Here I collect 11 sheets that contain tellurium and give their mean nearest-neighbour distance and effective electron mass, each calculated with r2SCAN+rVV10 using VASP 6.6.1.

```
crystal                 form  mean nearest-neighbour distance (Å)  electron mass (mₑ)
Bi2Te3              3 layers                                 3.10                 0.1
BiSbTe2S            2 layers                                 2.97                 0.1
GeBi2Te4        single layer                                 3.01                 0.1
GeSb2Te2Se2     single layer                                 2.85                 0.1
Sb4Te3Se3       single layer                                 2.87                 0.1
Ge2Sb4Te5Se3    single layer                                 2.88                 0.1
AlGa2In3Te2Se4  single layer                                 2.54                 0.2
Al3In3Te2Se4    single layer                                 2.53                 0.3
WTe2                2 layers                                 2.72                 0.3
MoTeSe              2 layers                                 2.60                 0.6
VTeSe           single layer                                 2.56                 0.8
```

The largest mean nearest-neighbour distance in the table belongs to Bi2Te3, at 3.10 Å, and the smallest to Al3In3Te2Se4, at 2.53 Å. As a tendency, the mean nearest-neighbour distance falls as the effective electron mass rises in this table. MoTeSe and AlGa2In3Te2Se4 go against this: with 0.6 mₑ against 0.2 mₑ, MoTeSe has the larger effective electron mass, while its mean nearest-neighbour distance (2.60 Å) is larger than that of AlGa2In3Te2Se4 (2.54 Å).